**Calculated ionisation energy, band gap and electron affinity of films that contain tellurium**

The following table gives calculated values of ionisation energy, band gap and electron affinity for 21 films that contain tellurium. The calculations were carried out in VASP at the r2SCAN level. Before these calculations, the crystal structures had been relaxed with PBEsol.

```
crystal            crystal structure                     film  ionisation energy (eV)  band gap (eV)  electron affinity (eV)
Cd5TeSe2S2(100)                 Imm2                    4.3 Å                     6.0            2.4                    3.56
Zn6Te5Se(100)                     C2                   12.7 Å                     5.5            2.1                    3.34
CaTe(001)                  rock salt                   12.6 Å                     4.9            2.1                    2.82
Cd2HgTe2Se(11-20)               P3m1                    4.5 Å                     5.5            2.0                    3.49
AgInTe2(11-20)                  R-3m                    4.2 Å                     5.6            2.0                    3.52
Cd2TeSe(11-20)                  P3m1                    8.9 Å                     5.8            2.0                    3.86
Mg2ZnHg2Te5(010)                  Cm                    9.0 Å                     5.6            1.8                    3.74
MgZnHg3Te5(100)                 Imm2                    9.1 Å                     5.3            1.3                    3.98
Ge4SnTe2S3(11-20)                R3m                    4.0 Å                     5.1            1.3                    3.85
CdPb3Te4(100)                   C2/m                   14.6 Å                     4.3            1.0                    3.23
YbPbTe2(001)                       –  12 Å, Pb at the surface                     4.3            0.9                    3.36
SnPbTe2(11-20)                  R-3m                    9.0 Å                     4.7            0.8                    3.85
Ge5Te4S(010)                      Cm                    8.2 Å                     4.8            0.8                    4.00
Te2Se(100)                        C2                   10.8 Å                     4.9            0.8                    4.10
Pb3TeSe2(010)                 P2_1/m                    6.6 Å                     4.6            0.7                    3.99
GeSnTe2(010)                      Cm                    8.6 Å                     4.6            0.6                    3.96
Sn5Te4Se(11-20)                 R-3m                    8.8 Å                     4.5            0.6                    3.95
Sc2GeTe3Se(100)                 Imm2                    8.6 Å                     4.7            0.6                    4.10
SnPb2TeSe2(010)                 Immm                   13.1 Å                     4.0            0.5                    3.50
IrSbTe(100)                   Pca2_1                   12.8 Å                     4.9            0.3                    4.61
Rh4As3PTe4(001)                    –   12 Å, P at the surface                     4.9            0.2                    4.72
```

On the whole, the band gap is smaller where the electron affinity is larger, even if not every pair of crystals follows this pattern. One pair that departs from this trend is MgZnHg3Te5(100) and SnPb2TeSe2(010). Although the electron affinity of MgZnHg3Te5(100) is larger (3.98 eV compared with 3.50 eV), its band gap of 1.3 eV is larger than the 0.5 eV found for SnPb2TeSe2(010). The comparison of AgInTe2(11-20) with SnPb2TeSe2(010) shows that a similar electron affinity (3.52 eV and 3.50 eV) can go along with a distinctly different band gap (2.0 eV and 0.5 eV).